The table below lists the calculated defect formation energy and density of states near the Fermi level of 6 zirconium interstitials. All values were obtained with PBE+D3(BJ) in VASP.

```
crystal    crystal structure                                                                        defect  defect formation energy (eV)  DOS within 0.4 eV of the Fermi level (states/eV per atom)
ZrCl3               P6_3/mcm                                             Zr interstitial, cell of 25 atoms                          1.62                                                      0.494
Zr2SeS3                 P3m1                                             Zr interstitial, cell of 25 atoms                         −4.38                                                      0.470
ZrTiSe4                 P2/m    Zr interstitial, +2.4% biaxial strain in the (100) plane, cell of 25 atoms                         −2.07                                                      0.465
ZrPtTeSe3               P3m1                                             Zr interstitial, cell of 25 atoms                         −1.36                                                      0.444
ZrTe2              CdI2 type  Zr interstitial, −0.75% biaxial strain in the (0001) plane, cell of 28 atoms                         −0.87                                                      0.416
BaZrTe6                 Amm2                                             Zr interstitial, cell of 33 atoms                         −0.53                                                      0.375
```

The data give no clear sign that the density of states near the Fermi level depends on the defect formation energy in this set. The density of states near the Fermi level ranges from 0.375 states/eV per atom for the Zr interstitial in BaZrTe6 up to 0.494 states/eV per atom for the Zr interstitial in ZrCl3.